This table holds calculated minimum optical phonon frequency and Drude plasma energy for 13 crystals of space group P3m1. The calculations were done in VASP at the PBE level.

| crystal | min. optical phonon at Γ (cm⁻¹) | Drude plasma energy (eV) |
|---|---|---|
| Ag2AuSb | 18 | 7.890 |
| Ag2AuSn | 32 | 8.110 |
| NiPtRu2 | 71 | 6.111 |
| NiAuSnBi | 71 | 5.949 |
| CoNiPd | 89 | 6.199 |
| TiAl2Ni | 95 | 1.555 |
| In3CoCu | 97 | 4.092 |
| NiIrRu2 | 104 | 6.550 |
| AlCoCu | 106 | 4.971 |
| Al3NiAg | 120 | 5.429 |
| ZrWSi | 128 | 3.866 |
| HfNbCN | 158 | 3.217 |
| TiMoC | 171 | 2.136 |

There is a tendency for the Drude plasma energy to be lower when the minimum optical phonon frequency is higher. One exception is Al3NiAg. Its minimum optical phonon frequency is higher than that of TiAl2Ni (120 cm⁻¹ against 95 cm⁻¹), and still its Drude plasma energy, at 5.429 eV, is higher than that of TiAl2Ni, at 1.555 eV.